Table of minimum direct gap and mean nearest-neighbour distance for crystals of space group Cmcm

The table lists the minimum direct gap and mean nearest-neighbour distance of 8 crystals of space group Cmcm, calculated with PBEsol in GPAW.

| crystal | minimum direct gap (eV) | mean nearest-neighbour distance (Å) |
|---|---|---|
| WMoO6 | 0.3 | 1.8026 |
| TiSiO4 | 1.8 | 1.6790 |
| K2AgP | 1.2 | 2.8724 |
| MgZnHF3 | 5.2 | 1.8553 |
| K2WOF4 | 0.7 | 2.1336 |
| TaVO5 | 1.0 | 1.8111 |
| SrLuCuS3 | 1.4 | 2.4753 |
| BiCN2F | 1.5 | 1.6805 |

Among the listed crystals, the minimum direct gap is largest for MgZnHF3 (5.2 eV) and smallest for WMoO6 (0.3 eV). The mean nearest-neighbour distance and the minimum direct gap show no systematic relation here. Averaged over the 4 crystals that contain oxygen, the minimum direct gap is 0.9 eV, while the other crystals give a mean of 2.3 eV.